Using VASP and PBE+D3(BJ), we obtained the densities of 10 crystals that contain selenium, listed in the table that follows. Unlike the calculated values, the mean atomic mass comes from the formula rather than from the calculations.

| crystal | mean atomic mass (u) | density (g/cm³) |
|---|---|---|
| Bi3Sb3Te5Se4 (Cm) | 129.7 | 7.100 |
| Os2TeSe3 (P3m1) | 124.2 | 9.716 |
| Pt4Te2Se5S (P3m1) | 121.9 | 9.948 |
| HfTaPtSe6 (Cm) | 114.3 | 8.515 |
| TiWTe2Se2 (P-6m2) | 107.5 | 7.973 |
| Sb2Se3 (C2/m) | 96.1 | 6.110 |
| SnSeS (C2/m) | 76.6 | 5.284 |
| GaSe (C2/m) | 74.3 | 5.172 |
| GaAgSeS (P-6m2) | 72.2 | 5.073 |
| ScSe (wurtzite) | 62.0 | 3.954 |

Pt4Te2Se5S has the highest density in the table, at 9.948 g/cm³, and ScSe has the lowest density, at 3.954 g/cm³. On the whole, the density rises with the mean atomic mass. Compare Bi3Sb3Te5Se4 and Pt4Te2Se5S. Bi3Sb3Te5Se4 has the higher mean atomic mass, 129.7 u against 121.9 u, yet the density of Bi3Sb3Te5Se4, at 7.100 g/cm³, is lower than the 9.948 g/cm³ of Pt4Te2Se5S. The lower density of Bi3Sb3Te5Se4 comes from its larger volume per atom. It has 30.3 Å³, compared with 20.3 Å³ for Pt4Te2Se5S, and this outweighs its heavier atoms. Of the crystals listed, 4 contain tellurium. Their density averages 8.684 g/cm³, against 5.685 g/cm³ for the remaining ones.